# Results for crystals of three elements: c-axis lattice thermal conductivity at 300 K and minimum optical phonon frequency

For 6 crystals of three elements, the c-axis lattice thermal conductivity at 300 K and minimum optical phonon frequency were calculated with PBEsol using VASP 6.6.1, and the results are collected in the table below.

| crystal | structure | c-axis lattice thermal conductivity at 300 K (W/(m K)) | min. optical phonon at Γ (cm⁻¹) |
|---|---|---|---|
| GeSnC2 | P-4m2 | 101.54 | 167 |
| MgZn2O3 | P-3m1 | 6.36 | 120 |
| BaBe2N2 | I4/mcm | 4.72 | 85 |
| Ga2CdS4 | I-4 | 8.01 | 81 |
| KZnSb | P-6m2 | 0.84 | 72 |
| CuSbS2 | P3m1 | 1.88 | 55 |

The highest minimum optical phonon frequency in the table belongs to GeSnC2, at 167 cm⁻¹, and the lowest to CuSbS2, at 55 cm⁻¹. The minimum optical phonon frequency and the c-axis lattice thermal conductivity at 300 K broadly move together: crystals with a higher minimum optical phonon frequency mostly show a higher c-axis lattice thermal conductivity at 300 K. MgZn2O3 and Ga2CdS4 go against this tendency. MgZn2O3 has the higher minimum optical phonon frequency (120 cm⁻¹ against 81 cm⁻¹), yet its c-axis lattice thermal conductivity at 300 K is lower (6.36 W/(m K) against 8.01 W/(m K)).